## Table of band gaps for crystals that contain tellurium

For 13 crystals that contain tellurium, band gaps as calculated with PW91 using FLEUR MaX-R8.1. The structures used had been relaxed with PBEsol. The mean atomic mass is not a calculated result. It follows from the formula.

| crystal | structure | mean atomic mass (u) | band gap (eV) |
|---|---|---|---|
| Li2Te | antifluorite | 47 | 2.476 |
| CaTe | NiAs type | 84 | 1.551 |
| Cd4TeSe2S | P-42m | 96 | 0.514 |
| MgCdTe2 | R3m | 98 | 1.347 |
| CoTe2 | Pa-3 | 105 | 0.000 |
| Ge4SnTe5 | R3m | 105 | 0.428 |
| Ge3PbTe2Se2 | C2/m | 105 | 0.297 |
| Sn2TeSe | P4/mmm | 111 | 0.000 |
| CdTe | wurtzite | 120 | 0.734 |
| Pb6TeSe2S3 | C2/m | 135 | 0.345 |
| NiPt2Te3 | C2/m | 139 | 0.000 |
| CdPbTe2 | R-3m | 144 | 0.000 |
| ErTlTe2 | R-3m | 157 | 0.000 |

Band gap tends to fall as mean atomic mass rises in this table. Against the trend, Pb6TeSe2S3 has a higher mean atomic mass than CoTe2, 135 u against 105 u, while its band gap of 0.345 eV is larger than the 0.000 eV of CoTe2.

The calculations leave open whether every crystal here can be made. Some are known only on paper.